Values: net spin moment per atom and degree of spin polarisation near the Fermi level of 6 crystals that contain molybdenum, obtained from RPBE calculations run in GPAW 26.7.0. Each structure was first relaxed with PBEsol. The column of mean atomic mass is taken from the formula alone.

```
crystal     structure  net moment per atom (μB)  mean atomic mass (u)  degree of spin polarisation (%)
Al4Mo            Immm                      0.09                    41                             2.72
NbMoO5           Amm2                      0.10                    38                            21.59
In4Mo            Immm                      0.27                   111                             4.22
CrMoC2           R-3m                      0.40                    43                            27.97
Co2Mo     cubic Laves                      0.44                    71                            22.49
MgFeCuMo         P4mm                      0.60                    60                            31.66
```

The degree of spin polarisation near the Fermi level mostly rises with the net spin moment per atom: a larger net spin moment per atom tends to come with a higher degree of spin polarisation near the Fermi level. In4Mo goes against this: its net spin moment per atom is larger than that of NbMoO5 (0.27 μB against 0.10 μB), yet its degree of spin polarisation near the Fermi level is lower (4.22 % against 21.59 %). The degree of spin polarisation near the Fermi level is highest for MgFeCuMo, at 31.66 %, and lowest for Al4Mo, at 2.72 %.